Using UPET with PET-OMAD-S+D3(BJ), the c-axis lattice thermal conductivity at 300 K, formation energy and volume per atom were calculated for 8 crystals that contain indium, and the results are collected below.

| crystal | structure | c-axis lattice thermal conductivity at 300 K (W/(m K)) | formation energy (eV/atom) | volume per atom (Å³) |
|---|---|---|---|---|
| Sc2GaIn2N5 | R3m | 5 | -0.89 | 11.105 |
| Sc2AlIn2N5 | R3m | 6 | -1.09 | 10.886 |
| AlGaIn4As6 | P3m1 | 8 | -0.16 | 25.584 |
| AlGaIn2As4 | R3m | 9 | -0.19 | 24.715 |
| InAlSb2 | P-4m2 | 10 | 0.00 | 30.594 |
| AlGaIn4P6 | P3m1 | 19 | -0.22 | 23.008 |
| AlGaIn2N4 | R3m | 41 | -0.50 | 12.925 |
| Al2InN3 | P3m1 | 43 | -0.95 | 11.859 |

The table shows a tendency for formation energy and volume per atom to increase together: where the formation energy is higher, the volume per atom is mostly larger. Sc2GaIn2N5 and Al2InN3 run against this tendency. The formation energy of Sc2GaIn2N5 is higher (-0.89 eV/atom against -0.95 eV/atom), yet its volume per atom is smaller (11.105 Å³ against 11.859 Å³). Among the crystals listed, InAlSb2 has the largest volume per atom (30.594 Å³) and Sc2AlIn2N5 the smallest (10.886 Å³).